Calculated mean nearest-neighbour distance, minimum direct gap and effective electron mass of crystals of space group P4/mmm

We begin with a table of 8 crystals of space group P4/mmm, giving the mean nearest-neighbour distance, minimum direct gap and effective electron mass of each as calculated with PBE in the program VASP 6.6.1.

```
crystal     mean nearest-neighbour distance (Å)  minimum direct gap (eV)  electron mass (mₑ)
CsRbSn2I6                                3.4014                     0.49                0.10
LiTlBr2                                  3.2745                     2.01                0.37
CaZr2SnS6                                2.6947                     0.69                0.25
YAlN2                                    2.2945                     0.30                0.07
Ba2Hf3PbO9                               2.2604                     3.46                0.91
KYSn2O6                                  2.1940                     1.89                0.20
La2AlGaO6                                2.0708                     3.60                0.61
LiMg6AlO8                                2.0236                     4.03                0.37
```

Crystals with a larger mean nearest-neighbour distance tend, on the whole, to have a smaller minimum direct gap. This does not hold for every pair. Although the mean nearest-neighbour distance of LiTlBr2 (3.2745 Å) is larger than that of YAlN2 (2.2945 Å), the minimum direct gap of LiTlBr2 is larger: 2.01 eV against 0.30 eV.